**Computed band gaps for crystals of space group I-42m**

Below are 7 crystals of space group I-42m. The columns give their band gaps. These values come from PBEsol calculations in Quantum ESPRESSO 7.5. Mean atomic mass is taken from the formula. It is not part of the computed results. The band gaps here come from PBEsol. Such band gaps are usually smaller than measured ones.

```
crystal     mean atomic mass (u)  band gap (eV)
ScHf2AgO6                   60.6          1.884
ScZr2AgO6                   43.1          1.820
SrSn2PbO6                   62.8          1.538
ScZr2CuO6                   38.7          0.598
HfSn3Se8                    97.2          0.000
MgCu2SnSe4                  73.2          0.000
KScNb2O6                    36.6          0.000
```

The mean atomic mass does not follow the band gap in any clear way here.